## Point defects in crystals that contain sulfur and their defect formation energy and density of states near the Fermi level

The table that follows gathers 6 point defects in crystals that contain sulfur together with their defect formation energy and density of states near the Fermi level. The values are not measured but calculated, with PBEsol as implemented in GPAW.

```
crystal    crystal structure                                             defect  defect formation energy (eV)  DOS within 0.4 eV of the Fermi level (states/eV per atom)
Ge2Se3S                    –  Se vacancy (site 1 of 3), sheet, cell of 35 atoms                           0.2                                                        0.2
PdSeS                 P2_1/c                 Se-on-S antisite, cell of 24 atoms                           0.1                                                        0.2
InAgTeS                  R3m                Ag-on-Te antisite, cell of 28 atoms                           0.9                                                        0.3
Co3Sn2S2                R-3m         Sn vacancy (8-fold site), cell of 27 atoms                           2.1                                                        0.5
MoS3                    Imma                       Mo vacancy, cell of 31 atoms                           3.0                                                        0.6
Mn2FeSe2S               P3m1                 Mn-on-S antisite, cell of 24 atoms                           1.7                                                        0.8
```

The defect formation energy ranges from 0.1 eV for the Se-on-S antisite in PdSeS to 3.0 eV for the Mo vacancy in MoS3. Looking down the table, I see that the crystals with a higher density of states near the Fermi level mostly show a higher defect formation energy too.

Consider the Mn-on-S antisite in Mn2FeSe2S and the Sn vacancy in Co3Sn2S2. The density of states near the Fermi level is 0.8 states/eV per atom for the Mn-on-S antisite in Mn2FeSe2S and 0.5 states/eV per atom for the Sn vacancy in Co3Sn2S2, so the Mn-on-S antisite in Mn2FeSe2S has the higher density of states near the Fermi level. Its defect formation energy, however, is lower: 1.7 eV, as against 2.1 eV. The mean defect formation energy is 0.7 eV for the 3 crystals that contain selenium and 2.0 eV for all the others.

The defects are neutral, and their energies are for atoms exchanged with the pure elements.